## Calculated maximum shift of a host atom, defect formation energy and density of states near the Fermi level for nitrogen interstitials

The table lists maximum shift of a host atom, defect formation energy and density of states near the Fermi level for 10 nitrogen interstitials, calculated with PBEsol in VASP.

```
crystal,crystal structure,defect,max. shift of a host atom (Å),defect formation energy (eV),DOS within 0.4 eV of the Fermi level (states/eV per atom)
Ti,fcc,"N interstitial, cell of 28 atoms",0.05,-4.3,1.489
Zr3CN2,P-3m1,"N interstitial, cell of 25 atoms",0.18,2.3,0.251
Zr6CN5,Cmmm,"N interstitial, cell of 25 atoms",0.21,2.5,0.264
TaNbC2,R-3m,"N interstitial, cell of 29 atoms",0.21,3.6,0.311
TiNbCN,R3m,"N interstitial, cell of 29 atoms",0.21,3.1,0.324
ZrNbCN,P3m1,"N interstitial, cell of 37 atoms",0.22,2.6,0.250
HfTiN2,P-6m2,"N interstitial, cell of 37 atoms",0.65,3.3,0.273
ZrHfN2,P-3m1,"N interstitial, cell of 33 atoms",0.66,2.9,0.252
Ga2PN,P3m1,"N interstitial, cell of 37 atoms",0.71,1.9,0.153
Al3Ga3PN5,P3m1,"N interstitial, cell of 37 atoms",0.97,-0.8,0.079
```

In most cases, the maximum shift of a host atom decreases as the density of states near the Fermi level increases. An exception: the density of states near the Fermi level of the N interstitial in HfTiN2 is higher than that of the N interstitial in Zr3CN2 (0.273 states/eV per atom against 0.251 states/eV per atom), whereas its maximum shift of a host atom is larger (0.65 Å against 0.18 Å). The defects are neutral, and their energies are for atoms exchanged with the pure elements.